Using Quantum ESPRESSO at the PBEsol level, the band gap and formation energy were worked out for 14 crystals of space group I-4 that contain nitrogen, as the table shows. No calculation was needed for the mean atomic mass, which followed from each formula.

| crystal | band gap (eV) | mean atomic mass (u) | formation energy (eV/atom) |
|---|---|---|---|
| TiSi5N8 | 2.732 | 21 | −1.17 |
| ScAl2InN4 | 2.517 | 34 | −1.15 |
| YScGa2N4 | 2.493 | 41 | −1.05 |
| HfSi4GeN8 | 2.497 | 34 | −1.02 |
| Si5GeN8 | 3.588 | 23 | −1.01 |
| YAlGa2N4 | 2.017 | 39 | −0.97 |
| Si5CN8 | 2.151 | 19 | −0.79 |
| AlGa4N5 | 2.179 | 38 | −0.78 |
| YAlIn2N4 | 1.165 | 50 | −0.72 |
| YGa2InN4 | 1.321 | 50 | −0.64 |
| Zn2GaPN4 | 2.455 | 36 | −0.56 |
| ZnSi2GeN4 | 0.000 | 31 | −0.54 |
| Li3AgH8N4 | 1.768 | 12 | −0.42 |
| Ge5SnN8 | 1.348 | 42 | −0.06 |

At one end of the range was Si5GeN8, with a band gap of 3.588 eV. At the other was ZnSi2GeN4, with 0.000 eV. The formation energy and the band gap tended to move in opposite directions in this table. One exception was Zn2GaPN4 compared with YAlGa2N4. Its formation energy was higher, at −0.56 eV/atom versus −0.97 eV/atom, but its band gap, at 2.455 eV, was larger than the 2.017 eV of YAlGa2N4.